Calculated maximum atomic spin moment, Fermi velocity and degree of spin polarisation near the Fermi level for crystals with the half-Heusler structure

All values in the table come from PBE calculations in FLEUR MaX-R8.1, and they cover the maximum atomic spin moment, Fermi velocity and degree of spin polarisation near the Fermi level of 10 crystals with the half-Heusler structure.

```
crystal	max. spin moment of an atom (μB)	mean Fermi velocity (×10⁵ m/s)	degree of spin polarisation (%)
VNiSi	0.8	1.3	83.04
HfCoSi	0.4	1.8	29.88
PdMoSi	1.3	1.9	52.60
HfVSi	2.3	2.9	15.22
MnAuSb	4.2	4.5	34.57
MnPtSn	3.8	5.2	24.80
MnPtAs	3.8	6.2	75.35
MnPtSb	3.9	7.0	65.31
MnAuSn	4.0	8.3	35.76
MnAuSi	3.9	9.5	93.65
```

Looking at Fermi velocity, MnAuSi comes out highest at 9.5 ×10⁵ m/s and VNiSi lowest at 1.3 ×10⁵ m/s. There is a tendency for a higher Fermi velocity to come with a larger maximum atomic spin moment. Compare MnPtSb with MnAuSb. The Fermi velocity of MnPtSb is higher (7.0 ×10⁵ m/s against 4.5 ×10⁵ m/s), and still its maximum atomic spin moment of 3.9 μB is smaller than that of MnAuSb, which is 4.2 μB. On average, the Fermi velocity is 6.8 ×10⁵ m/s for the 6 crystals that contain manganese and 2.0 ×10⁵ m/s for the others.